Using Quantum ESPRESSO at the PBE+U level, we obtained the maximum atomic spin moment and band gap of 7 crystals that contain oxygen, as listed below. Structural relaxation had been carried out beforehand with PBEsol.

| crystal | structure | max. spin moment of an atom (μB) | band gap (eV) |
|---|---|---|---|
| Sc2FeBiO6 | Cm | 3.75 | 2.260 |
| HfTiV2O8 | Pm | 0.73 | 0.825 |
| LiMnPO4 | P-42_1m | 4.06 | 3.276 |
| Ti2NbVO8 | Cm | 1.14 | 0.000 |
| LiMnPO4 | P-42c | 4.04 | 2.948 |
| LiMnPO4 | I-4 | 4.06 | 3.449 |
| NiO | R-3m | 1.60 | 2.671 |

Across the table, maximum atomic spin moment and band gap broadly rise together. One departure from this trend involves Sc2FeBiO6 and NiO: although the maximum atomic spin moment of Sc2FeBiO6 is larger (3.75 μB versus 1.60 μB), its band gap, 2.260 eV, is smaller than that of NiO, 2.671 eV. Of the crystals in the table, 3 contain phosphorus. Their mean maximum atomic spin moment is 4.05 μB, whereas that of the others is 1.80 μB.